# Point defects in crystals that contain oxygen: change in volume per atom and distance to the site's neighbours

The table lists 16 point defects in crystals that contain oxygen with their change in volume per atom and distance to the site's neighbours. All values were calculated with PBEsol in GPAW.

| crystal | crystal structure | defect | change in volume (%) | mean distance to neighbours (Å) |
|---|---|---|---|---|
| La2O3 | P-3m1 | F-doped, +1.5% biaxial strain in the (0001) plane, cell of 30 atoms | −0.2 | 2.806 |
| InCuO2 | P6_3/mmc | 25% Sn, −3.6% biaxial strain in the (0001) plane | 1.1 | 2.199 |
| NaRhO2 | R-3m | 14.3% Mg, −3% biaxial strain in the (0001) plane | −1.5 | 2.176 |
| KLaO2 | R-3m | 14.3% Zr | −3.9 | 2.158 |
| Ba2ZrHfO6 | P4/mmm | 16.7% N | 1.9 | 2.158 |
| SiGeSn2O8 | Immm | 25% Bi | 3.6 | 2.149 |
| ZnO | rock salt | 25% H | 2.1 | 2.147 |
| Ti2NbWO8 | Pm | 12.5% F | 2.0 | 2.147 |
| SiGe3O8 | C2/m | 16.7% Bi | 7.1 | 2.119 |
| MgAl2O4 | R3m | 25% Ge | 5.7 | 2.066 |
| NaSn2BiO6 | R3 | Sb-doped, cell of 30 atoms | 1.6 | 2.065 |
| GeSn3O8 | Immm | N-doped, cell of 24 atoms | 0.9 | 2.060 |
| WO3 | P-42_1m | 25% Bi | 5.4 | 2.055 |
| MgZn7O8 | P3m1 | 12.5% N | 0.1 | 1.995 |
| SiO2 | I4_1/amd | Ge-doped, cell of 30 atoms | 2.0 | 1.867 |
| TiO2 | P4_2/mnm | Si-doped, cell of 24 atoms | −2.9 | 1.828 |

F-doped La2O3 has the largest distance to the site's neighbours in the table, at 2.806 Å. Si-doped TiO2 has the smallest distance to the site's neighbours, at 1.828 Å. Do not look for a pattern between distance to the site's neighbours and change in volume per atom here. The table shows none. Compare KLaO2 with 14.3% Zr and ZnO with 25% H. The distance to the site's neighbours is nearly equal, 2.158 Å against 2.147 Å, but the change in volume per atom is not: −3.9 % for KLaO2 with 14.3% Zr, 2.1 % for ZnO with 25% H.